Calculated values (r2SCAN, the unnamed code) of the electron mean free path at 300 K, volume per atom and phonon-limited resistivity at 300 K for 14 crystals of space group Pm-3m follow.

| crystal | electron mean free path at 300 K (nm) | volume per atom (Å³) | resistivity from phonons at 300 K (μΩ cm) |
|---|---|---|---|
| Ti4CN3 | 5 | 9.6 | 17.46 |
| ScRh3B | 5 | 13.7 | 27.94 |
| Hf4BN3 | 7 | 12.1 | 20.66 |
| La3GaO | 6 | 25.1 | 28.50 |
| Ti3AlB | 4 | 15.4 | 42.68 |
| Hf3CuN4 | 7 | 11.2 | 15.16 |
| Sc3ZnO | 9 | 16.4 | 23.89 |
| Ti4O | 4 | 14.3 | 28.46 |
| La3ZrO | 3 | 26.4 | 54.42 |
| Ca3SnN | 5 | 23.3 | 53.16 |
| Ti3TaC4 | 10 | 10.4 | 14.19 |
| Sc3InB | 3 | 20.5 | 85.31 |
| Zr3TiN4 | 3 | 11.5 | 23.16 |
| LuRh3B | 6 | 14.2 | 24.20 |

Of all entries, La3ZrO has the largest volume per atom, at 26.4 Å³, and Ti4CN3 the smallest, at 9.6 Å³. Volume per atom and phonon-limited resistivity at 300 K tend to rise together in this table.

La3GaO goes against this: its volume per atom is larger than that of Sc3InB (25.1 Å³ against 20.5 Å³), yet its phonon-limited resistivity at 300 K is lower (28.50 μΩ cm against 85.31 μΩ cm). Averaged over the 4 crystals that contain oxygen, the volume per atom is 20.6 Å³. For the remaining crystals it is 14.2 Å³.